Longitudinal speed of sound and bulk modulus for crystals that contain zinc

For each of 10 crystals that contain zinc, the file records the longitudinal speed of sound and bulk modulus as calculated with PBEsol using VASP.

```
crystal,structure,longitudinal speed of sound (km/s),bulk modulus (GPa)
Ac2ZnHg,Heusler,2.8,49.6
ZnCuO2,P4/mmm,6.2,195.8
NaZnP,half-Heusler,4.8,55.2
BaSrZnTeO6,F-43m,5.9,135.4
Mg2Zn3SeS4,R3m,5.3,66.5
MgZnHg2Se4,Pmm2,3.5,53.3
ZnIn2SeS3,Cm,3.9,42.0
MgZn3Ge2O8,R-3m,7.1,182.6
Zn3CuS4,P-43m,5.1,81.0
ZnAg,WC type,4.1,108.9
```

There is a broad tendency for a higher bulk modulus to go with a higher longitudinal speed of sound. One counter-example is ZnAg, whose bulk modulus of 108.9 GPa is higher than the 66.5 GPa of Mg2Zn3SeS4. Even so, its longitudinal speed of sound is lower, at 4.1 km/s compared with 5.3 km/s. Averaged over the 3 entries that contain oxygen, the longitudinal speed of sound is 6.4 km/s, compared with 4.2 km/s for the rest. MgZn3Ge2O8 has the highest longitudinal speed of sound of all entries, at 7.1 km/s. At the other end is Ac2ZnHg, with 2.8 km/s.